Crystals of space group P-3m1 that contain platinum: formation energy, elastic constant C11 and elastic constant C33

Listed here are 10 crystals of space group P-3m1 that contain platinum with their formation energy, elastic constant C11 and elastic constant C33. The values come from calculations with PET-OMat-S, run in UPET 0.3.1.

```json
[
  {"crystal": "Co2Ni9Pt", "formation energy (eV/atom)": -0.01, "C11 (GPa)": 347.35, "C33 (GPa)": 366.70},
  {"crystal": "Fe2Co3Pt", "formation energy (eV/atom)": -0.05, "C11 (GPa)": 320.14, "C33 (GPa)": 355.63},
  {"crystal": "NiCu3Pt2", "formation energy (eV/atom)": -0.07, "C11 (GPa)": 325.84, "C33 (GPa)": 292.44},
  {"crystal": "Rb4PdPtC4", "formation energy (eV/atom)": -0.08, "C11 (GPa)": 37.17, "C33 (GPa)": 250.87},
  {"crystal": "CuPtSn2", "formation energy (eV/atom)": -0.32, "C11 (GPa)": 114.59, "C33 (GPa)": 170.50},
  {"crystal": "CuAu2Pt3Sn6", "formation energy (eV/atom)": -0.36, "C11 (GPa)": 106.69, "C33 (GPa)": 163.35},
  {"crystal": "NiPt2Si6", "formation energy (eV/atom)": -0.38, "C11 (GPa)": 151.81, "C33 (GPa)": 160.37},
  {"crystal": "AuPtSn2", "formation energy (eV/atom)": -0.38, "C11 (GPa)": 107.46, "C33 (GPa)": 158.84},
  {"crystal": "AgPtSn2", "formation energy (eV/atom)": -0.28, "C11 (GPa)": 78.71, "C33 (GPa)": 119.91},
  {"crystal": "BaSrPt2AsP", "formation energy (eV/atom)": -1.01, "C11 (GPa)": 130.04, "C33 (GPa)": 92.39}
]
```

A higher formation energy goes, on the whole, with a higher elastic constant C33. Against the trend, AgPtSn2 combines a higher formation energy than CuAu2Pt3Sn6 (−0.28 eV/atom versus −0.36 eV/atom) with a lower elastic constant C33 (119.91 GPa versus 163.35 GPa). Of the crystals listed, Co2Ni9Pt has the highest formation energy, −0.01 eV/atom, and BaSrPt2AsP the lowest, −1.01 eV/atom.